In this section I turn to 18 films with (0001) faces. Their mean nearest-neighbour distance, surface energy and minimum direct gap, as listed below, come from calculations with r2SCAN that I carried out in the unnamed code.

```
crystal	crystal structure	film	mean nearest-neighbour distance (Å)	surface energy (J/m²)	minimum direct gap (eV)
SiO2(0001)	P3_221	12.7 Å	1.59	2.570	4.6
Si3N4(0001)	P6_3/m	5.8 Å	1.65	2.912	2.8
GeO2(0001)	P3_221	15.2 Å	1.74	0.745	4.3
Ge3N4(0001)	P6_3/m	4.7 Å	1.78	2.366	0.8
MgNiO3(0001)	R-3	9.0 Å	1.88	0.908	1.8
TiZnO3(0001)	R-3	4.6 Å	1.88	0.772	3.6
MgGeO3(0001)	R-3	9.3 Å	1.89	1.145	4.7
MgTiO3(0001)	R-3	13.9 Å	1.89	1.209	4.0
LiNbO3(0001)	R-3	18.9 Å	1.92	0.330	4.4
InCu3O2(0001)	R-3m	13.0 Å	1.93	0.126	0.4
SnO2(0001)	P3_221	8.4 Å	1.95	0.593	2.4
GaInO3(0001)	R-3	14.3 Å	1.98	1.336	2.4
Sn3N4(0001)	P6_3/m	6.9 Å	1.99	1.778	0.6
Sc2O3(0001)	R-3c	7.2 Å	2.03	1.385	5.5
In2O3(0001)	R-3c	4.8 Å	2.03	1.388	1.7
ScInO3(0001)	R-3	14.2 Å	2.06	1.372	3.5
Y2O3(0001)	P-3m1	17.4 Å	2.27	0.907	4.9
LaOF(0001)	R-3m	13.4 Å	2.45	0.922	4.5
```

For these crystals, mean nearest-neighbour distance and minimum direct gap seem to vary independently of one another. If I take only the 15 crystals that contain oxygen, the mean minimum direct gap comes to 3.5 eV. The remaining crystals give a mean of 1.4 eV.